The table below gives the density of states near the Fermi level and maximum atomic spin moment of 8 crystals that contain cobalt. All values come from PBE calculations carried out in VASP.

| crystal | DOS within 0.2 eV of the Fermi level (states/eV per atom) | max. spin moment of an atom (μB) |
|---|---|---|
| Co8RhIr (P3m1) | 1.07 | 1.800 |
| Nb2AlCo (F-43m) | 1.22 | 0.766 |
| Co3SnC (Pm-3m) | 0.76 | 0.620 |
| Fe2CoNi5 (Pmmm) | 0.67 | 2.837 |
| Co2Pd2SiGe (P-6m2) | 0.73 | 1.193 |
| MnCoO2 (R-3m) | 0.94 | 4.235 |
| Fe2Co (Fmmm) | 0.66 | 2.534 |
| NaCoF3 (Cmcm) | 1.06 | 2.676 |

Among these crystals, Nb2AlCo has the highest density of states near the Fermi level, 1.22 states/eV per atom, and Fe2Co the lowest, 0.66 states/eV per atom. The data reveal no systematic link between the maximum atomic spin moment and the density of states near the Fermi level.